Table: Fermi velocity and density of states near the Fermi level for crystals of two elements

This page gives calculated Fermi velocity and density of states near the Fermi level for 8 crystals of two elements. The calculations were done in FLEUR at the PW91 level. All geometries were relaxed with PBEsol beforehand. The mean atomic mass in the table comes straight from the formula, not from the calculations.

```json
[
  {"crystal": "CaSi2", "structure": "R-3m", "mean Fermi velocity (×10⁵ m/s)": 4.0, "mean atomic mass (u)": 32.1, "DOS within 0.2 eV of the Fermi level (states/eV per atom)": 0.2},
  {"crystal": "LaAu", "structure": "Cmcm", "mean Fermi velocity (×10⁵ m/s)": 4.4, "mean atomic mass (u)": 167.9, "DOS within 0.2 eV of the Fermi level (states/eV per atom)": 0.7},
  {"crystal": "NiSi2", "structure": "fluorite", "mean Fermi velocity (×10⁵ m/s)": 6.7, "mean atomic mass (u)": 38.3, "DOS within 0.2 eV of the Fermi level (states/eV per atom)": 0.3},
  {"crystal": "VTe2", "structure": "CdI2 type", "mean Fermi velocity (×10⁵ m/s)": 3.2, "mean atomic mass (u)": 102.0, "DOS within 0.2 eV of the Fermi level (states/eV per atom)": 0.7},
  {"crystal": "FeNi3", "structure": "I4/mmm", "mean Fermi velocity (×10⁵ m/s)": 2.4, "mean atomic mass (u)": 58.0, "DOS within 0.2 eV of the Fermi level (states/eV per atom)": 1.0},
  {"crystal": "AlCu", "structure": "R-3m", "mean Fermi velocity (×10⁵ m/s)": 9.6, "mean atomic mass (u)": 45.3, "DOS within 0.2 eV of the Fermi level (states/eV per atom)": 0.3},
  {"crystal": "Cu3Sn", "structure": "Fm-3m", "mean Fermi velocity (×10⁵ m/s)": 12.4, "mean atomic mass (u)": 77.3, "DOS within 0.2 eV of the Fermi level (states/eV per atom)": 0.2},
  {"crystal": "Co2W", "structure": "I4/mmm", "mean Fermi velocity (×10⁵ m/s)": 1.9, "mean atomic mass (u)": 100.6, "DOS within 0.2 eV of the Fermi level (states/eV per atom)": 1.4}
]
```

Of all crystals in the table, Cu3Sn has the highest Fermi velocity (12.4 ×10⁵ m/s) and Co2W the lowest Fermi velocity (1.9 ×10⁵ m/s). On the whole, the Fermi velocity and the density of states near the Fermi level move in opposite directions: a higher Fermi velocity tends to come with a lower density of states near the Fermi level. NiSi2 and CaSi2 do not follow this. The Fermi velocity of NiSi2 is higher (6.7 ×10⁵ m/s versus 4.0 ×10⁵ m/s), but its density of states near the Fermi level of 0.3 states/eV per atom is higher than the 0.2 states/eV per atom of CaSi2.